# Computed density, lattice parameter a and minimum direct gap of crystals of space group R3

For 11 crystals of space group R3, the table gives the density, lattice parameter a and minimum direct gap that the unnamed code yields at the HSE06 level.

```
crystal     density (g/cm³)  a (Å)  minimum direct gap (eV)
YAl3O6                4.615  5.012                      6.9
Mg2GeSnO6             5.348  5.107                      5.3
HfTiZn2O6             6.930  5.186                      5.0
Zn2GeSnO6             6.527  5.141                      3.9
TiZn2PbO6             7.168  5.251                      3.5
Mg2GeSnS6             3.609  6.318                      2.3
Mg2SiGeSe6            4.770  6.460                      1.3
Mg2GeSnSe6            5.069  6.680                      0.9
Ru4Si3Ge              8.857  6.648                      0.8
Mg2HfGeSe6            5.491  6.679                      0.8
Mg2TiGeSe6            4.762  6.564                      0.6
```

The table places YAl3O6 at the top in minimum direct gap, with 6.9 eV, and Mg2TiGeSe6 at the bottom, with 0.6 eV. A larger minimum direct gap tends to go with a smaller lattice parameter a in this set.

An exception is Mg2GeSnSe6, whose minimum direct gap of 0.9 eV is larger than that of Mg2TiGeSe6 (0.6 eV), while its lattice parameter a, 6.680 Å, is larger than that of Mg2TiGeSe6, 6.564 Å. Averaged over the 5 crystals that contain oxygen, the minimum direct gap comes to 4.9 eV, against 1.1 eV for the rest. Some of these crystals exist only on paper, and calculations like these do not reveal whether every one of them can be made.